VASP was used to calculate the distance to the site's neighbours and change in volume per atom of 7 point defects in crystals that contain sulfur with PBE+D3(BJ), and the results were entered in the table.

| crystal | crystal structure | defect | mean distance to neighbours (Å) | change in volume (%) |
|---|---|---|---|---|
| Sn2Te2SeS | P3m1 | 12.5% Bi | 2.826 | 0.883 |
| ZrHf3Se2S6 | Cm | As-doped, cell of 24 atoms | 2.699 | −0.495 |
| Sn2Se3S | P3m1 | 25% Bi | 2.853 | 1.092 |
| Sn2SeS3 | P3m1 | Bi-doped, cell of 24 atoms | 3.072 | 1.109 |
| ZrHf2S6 | P-3m1 | I-doped, cell of 36 atoms | 2.924 | 1.973 |
| GaInS2 | P-6m2 | 25% Br | 2.872 | 1.141 |
| TaMoS4 | P-6m2 | 25% As | 2.783 | −0.120 |

The crystals with the larger change in volume per atom generally also had the larger distance to the site's neighbours. Not every crystal followed this tendency. I-doped ZrHf2S6, with a change in volume per atom of 1.973 %, had a larger change in volume per atom than Bi-doped Sn2SeS3 (1.109 %), yet its distance to the site's neighbours of 2.924 Å was smaller than the 3.072 Å of Bi-doped Sn2SeS3. Bi-doped Sn2SeS3 showed the largest distance to the site's neighbours in the table (3.072 Å), while the smallest distance to the site's neighbours, 2.699 Å, was found for As-doped ZrHf3Se2S6.